# Crystals that contain sulfur: volume per atom and static permittivity

The volume per atom and static permittivity listed here for 13 crystals that contain sulfur are calculated values (PBE, VASP 6.6.1).

\begin{tabular}{lrrr}
\hline
crystal & structure & volume per atom (Å³) & static relative permittivity \\
\hline
TaCu3S4 & P-43m & 21.432 & 6 \\
CsCu3S2 & P-3m1 & 28.576 & 7 \\
Mg3ZnS4 & Cm & 22.341 & 7 \\
Li4GeS4 & Cmcm & 19.002 & 9 \\
Al2SeS & Pmn2\_1 & 25.384 & 9 \\
BaS2 & C2/c & 29.914 & 10 \\
RbLuS2 & R-3m & 26.615 & 12 \\
Sr2SeS & P4/mmm & 29.586 & 13 \\
CsLuS2 & R-3m & 28.295 & 13 \\
NaLuS2 & R-3m & 22.049 & 14 \\
Mg2SeS & P4/mmm & 19.351 & 21 \\
NaLuSeS & I4\_1md & 23.088 & 22 \\
KNbSO2 & P4mm & 18.980 & 219 \\
\hline
\end{tabular}

No consistent trend links static permittivity and volume per atom in these data. The static permittivity ranges from 6 for TaCu3S4 to 219 for KNbSO2.